Results for crystals that contain tin: effective electron mass and minimum direct gap

We calculate effective electron mass and minimum direct gap for 11 crystals that contain tin with GLLB-SC, using GPAW, and list them below. A prior relaxation with PBE supplies the structures used here. The atomic mass column needs no calculation. Each value derives from the formula.

| crystal | structure | electron mass (mₑ) | minimum direct gap (eV) | mean atomic mass (u) |
|---|---|---|---|---|
| CaSnO3 | cubic perovskite | 0.26 | 4.31 | 41.4 |
| SiSn3C4 | P-43m | 0.26 | 2.42 | 54.0 |
| MgSn4Se2S3 | Cm | 0.25 | 0.84 | 75.3 |
| Ge2SnTe2Se | P3m1 | 0.27 | 0.95 | 99.7 |
| Si2GeSnO8 | P1 | 0.76 | 5.98 | 31.3 |
| BaZr2SnO6 | P4/mmm | 0.81 | 5.25 | 53.4 |
| ZnSnAsP | Cc | 0.04 | 0.64 | 72.5 |
| Si2SnO6 | C222 | 0.71 | 6.17 | 30.1 |
| PtSn3S8 | R-3m | 0.55 | 2.02 | 67.3 |
| HfSnS4 | Imma | 0.24 | 1.20 | 70.9 |
| Rb2SnF6 | P-3 | 0.90 | 9.61 | 44.8 |

The largest minimum direct gap belongs to Rb2SnF6 (9.61 eV), the smallest to ZnSnAsP (0.64 eV). A higher mean atomic mass mostly comes with a smaller minimum direct gap. Exceptions exist, among them Ge2SnTe2Se and ZnSnAsP. The mean atomic mass of Ge2SnTe2Se is higher (99.7 u versus 72.5 u), while its minimum direct gap is larger (0.95 eV versus 0.64 eV). Compare also Rb2SnF6 with Si2GeSnO8: the higher mean atomic mass belongs to Rb2SnF6 at 44.8 u, against 31.3 u for Si2GeSnO8, yet Rb2SnF6 has the larger minimum direct gap, 9.61 eV against 5.98 eV.

These calculations do not show whether all of these crystals can be made. Some exist only on paper.